# Formation energy and density for crystals that contain aluminium

The data set covers 10 crystals that contain aluminium. Their formation energy and density are computed values, from MS-PBEl calculations run in VASP. Please note that the mean atomic mass is fixed by the formula alone and is not one of the calculated quantities. Not every crystal in this data set has necessarily been made. The calculations do not settle that question, and some entries are purely theoretical.

| crystal | structure | formation energy (eV/atom) | mean atomic mass (u) | density (g/cm³) |
|---|---|---|---|---|
| AlPt4 | I4/m | -0.504 | 161.46 | 18.22 |
| Zr2HfAlN | Cmcm | -0.969 | 80.39 | 7.74 |
| AlGa2Au3O6 | C2/m | -1.327 | 71.11 | 9.94 |
| TaAl3 | I4/mmm | -0.313 | 65.47 | 6.88 |
| TaNbAl6 | P4/mmm | -0.376 | 54.47 | 5.70 |
| TiTaAl6 | P4/mmm | -0.357 | 48.84 | 5.11 |
| NbAl3 | I4/mmm | -0.436 | 43.46 | 4.53 |
| TiNbAl4 | Amm2 | -0.397 | 41.45 | 4.29 |
| BaAl2SnO6 | P4/mmm | -2.176 | 40.60 | 6.20 |
| Li3AlGa2O6 | P-31m | -2.120 | 23.60 | 4.38 |

- There is a broad tendency for a higher mean atomic mass to go with a higher density.
- TiTaAl6 and BaAl2SnO6 go against this tendency. The mean atomic mass of TiTaAl6 is higher (48.84 u compared with 40.60 u), but its density, at 5.11 g/cm³, is lower than the 6.20 g/cm³ of BaAl2SnO6.
- With 15.881 Å³ per atom against 10.866 Å³, TiTaAl6 is the less dense crystal, even though its atoms are heavier than those of BaAl2SnO6.
- The highest density in the table belongs to AlPt4 (18.22 g/cm³), and the lowest to TiNbAl4 (4.29 g/cm³).